## The mean nearest-neighbour distance, lattice parameter c and formation energy of crystals of space group P-62m that contain germanium

Below are calculated values of the mean nearest-neighbour distance, lattice parameter c and formation energy for 8 crystals of space group P-62m that contain germanium. The method is LDA, and the program is GPAW.

```json
[
  {"crystal": "ScAgGe", "mean nearest-neighbour distance (Å)": 2.6496, "c (Å)": 3.955, "formation energy (eV/atom)": -0.6679},
  {"crystal": "ScZnGe", "mean nearest-neighbour distance (Å)": 2.5788, "c (Å)": 3.851, "formation energy (eV/atom)": -0.5936},
  {"crystal": "Mo6Si2Ge", "mean nearest-neighbour distance (Å)": 2.5360, "c (Å)": 3.099, "formation energy (eV/atom)": -0.1984},
  {"crystal": "MnPdGe", "mean nearest-neighbour distance (Å)": 2.5144, "c (Å)": 2.980, "formation energy (eV/atom)": -0.1815},
  {"crystal": "Pd2Ge", "mean nearest-neighbour distance (Å)": 2.4915, "c (Å)": 3.417, "formation energy (eV/atom)": -0.5780},
  {"crystal": "ScFeGe", "mean nearest-neighbour distance (Å)": 2.4891, "c (Å)": 3.441, "formation energy (eV/atom)": -0.6695},
  {"crystal": "Mn3Pd3SiGe2", "mean nearest-neighbour distance (Å)": 2.4576, "c (Å)": 3.404, "formation energy (eV/atom)": -0.2473},
  {"crystal": "Ti3Co3Si2Ge", "mean nearest-neighbour distance (Å)": 2.3748, "c (Å)": 3.707, "formation energy (eV/atom)": -0.8137}
]
```

In most cases, a higher formation energy goes with a smaller lattice parameter c. ScAgGe and Ti3Co3Si2Ge go against this tendency. The formation energy of ScAgGe is higher, -0.6679 eV/atom against -0.8137 eV/atom. Yet its lattice parameter c is larger, 3.955 Å against 3.707 Å. The 3 crystals that contain scandium have a mean lattice parameter c of 3.749 Å. For the others, the mean is 3.321 Å. At the top of the range in lattice parameter c stands ScAgGe, with 3.955 Å. At the bottom stands MnPdGe, with 2.980 Å.